Calculated electron affinity, band gap and ionisation energy for films with (010) faces

Here are 14 films with (010) faces with their electron affinity, band gap and ionisation energy. These values come from LDA calculations run in SIESTA. Before these calculations, the structures had been relaxed with a different method, PBE.

| crystal | crystal structure | film | electron affinity (eV) | band gap (eV) | ionisation energy (eV) |
|---|---|---|---|---|---|
| Ca4AsPI2(010) | C2/m | 8.7 Å | 2.2 | 1.5 | 3.7 |
| Si7Ge(010) | Cmm2 | 19.0 Å, H-capped | 4.2 | 0.4 | 4.5 |
| GaAlSb2(010) | Cm | 11.0 Å | 4.1 | 0.6 | 4.8 |
| Si3Ge(010) | Imm2 | 6.4 Å, H-capped | 3.9 | 0.8 | 4.8 |
| GaIn5As6(010) | Cm | 19.5 Å | 4.7 | 0.2 | 4.9 |
| AlGaInAs3(010) | Imm2 | 10.4 Å | 4.3 | 0.8 | 5.1 |
| K2TaAgS4(010) | Fddd | 16.9 Å | 3.4 | 1.7 | 5.2 |
| Al2SbP(010) | Cm | 8.3 Å | 4.3 | 1.0 | 5.3 |
| K2Au2GeSe4(010) | Fddd | 14.0 Å | 4.0 | 1.3 | 5.3 |
| MgSiN2(010) | Pna2_1 | 16.2 Å | 2.5 | 3.1 | 5.6 |
| Zn4SeS3(010) | Cm | 5.9 Å | 3.7 | 2.5 | 6.2 |
| ZrO2(010) | Pca2_1 | 10.2 Å | 4.0 | 3.1 | 7.1 |
| YTaO4(010) | P2/c | 16.6 Å | 3.8 | 4.0 | 7.7 |
| SrMgF4(010) | Cmc2_1 | 22.1 Å | 1.9 | 6.1 | 8.0 |

Looking down the columns, crystals with a larger band gap usually show a smaller electron affinity. YTaO4(010) and Ca4AsPI2(010) go against the trend. The band gap is larger for YTaO4(010) (4.0 eV versus 1.5 eV), but the electron affinity of YTaO4(010) (3.8 eV) is larger than that of Ca4AsPI2(010) (2.2 eV).

Another exception: Al2SbP(010) has a larger band gap than GaAlSb2(010) (1.0 eV against 0.6 eV), but its electron affinity is larger, 4.3 eV compared with 4.1 eV. Among the 3 crystals that contain gallium, the mean electron affinity is 4.4 eV. The remaining crystals give 3.4 eV. The largest electron affinity in the table belongs to GaIn5As6(010) (4.7 eV). The smallest belongs to SrMgF4(010) (1.9 eV).